We calculated formation energy, minimum direct gap and lattice parameter a for 9 crystals of space group P3m1 that contain phosphorus. The runs used WC in Quantum ESPRESSO. Results are in the table. Note on the mass column: it is taken from the formula and was not calculated.

| crystal | formation energy (eV/atom) | mean atomic mass (u) | minimum direct gap (eV) | a (Å) |
|---|---|---|---|---|
| GaBP2 | -0.15 | 35.6 | 0.96 | 3.4962 |
| AlInAsP | -0.34 | 61.9 | 1.10 | 4.0784 |
| GaAlP2 | -0.49 | 39.7 | 1.49 | 3.8557 |
| LaAlP2 | -0.61 | 57.0 | 0.86 | 4.1502 |
| LuAlP2 | -0.69 | 66.0 | 1.72 | 4.0739 |
| ScAlP2 | -0.71 | 33.5 | 1.73 | 4.0091 |
| BaMg2AsP | -0.97 | 58.4 | 1.66 | 4.4100 |
| CaMg2AsP | -0.97 | 38.9 | 1.93 | 4.2795 |
| SrMg2AsP | -0.99 | 48.4 | 1.83 | 4.3415 |

The trend is negative. Crystals whose lattice parameter a is larger usually show a lower formation energy. An exception: AlInAsP has a larger lattice parameter a than ScAlP2 (4.0784 Å, 4.0091 Å), but a higher formation energy (-0.34 eV/atom, -0.71 eV/atom). A similar lattice parameter a does not mean a similar formation energy. AlInAsP and LuAlP2 show 4.0784 Å and 4.0739 Å, but -0.34 eV/atom and -0.69 eV/atom. The lattice parameter a of BaMg2AsP is the largest in the set (4.4100 Å). The lattice parameter a of GaBP2 is the smallest (3.4962 Å).